# Calculated density of states near the Fermi level and volume per atom of crystals that contain silicon

Take 16 crystals that contain silicon. Their density of states near the Fermi level and volume per atom, as listed below, were obtained from PBEsol calculations in VASP 6.6.1.

| crystal | DOS within 0.2 eV of the Fermi level (states/eV per atom) | volume per atom (Å³) |
|---|---|---|
| Na6SiTe (Pmmm) | 0.27 | 37.24 |
| YIn3Si2 (P6/mmm) | 0.59 | 22.95 |
| YZnSi (P-62m) | 0.63 | 18.55 |
| Y2NiSi3 (P-6m2) | 0.75 | 17.98 |
| InAg6Si (P4/mmm) | 0.27 | 16.90 |
| HfPt2Si (P2_1/m) | 0.42 | 16.67 |
| TiWSi2 (R-3m) | 0.57 | 15.64 |
| In3Ni4Si3 (Pm) | 0.44 | 14.89 |
| TaSi2 (Fddd) | 0.31 | 14.38 |
| CoPdRuSi6 (P3m1) | 0.35 | 14.29 |
| HfCoPdSi2 (Cmme) | 0.58 | 14.15 |
| VW2Si3Ge3 (I4mm) | 0.30 | 13.89 |
| VWSi2Ge2 (P4mm) | 0.34 | 13.76 |
| Co2Pd2PtSi5 (P4mm) | 0.50 | 12.52 |
| Hf3SiN4 (Pm-3m) | 0.29 | 11.21 |
| Ti3SiO4 (Imm2) | 0.36 | 10.18 |

For these crystals, the density of states near the Fermi level and the volume per atom show no clear link. Na6SiTe has the largest volume per atom here, 37.24 Å³. Ti3SiO4 has the smallest, 10.18 Å³.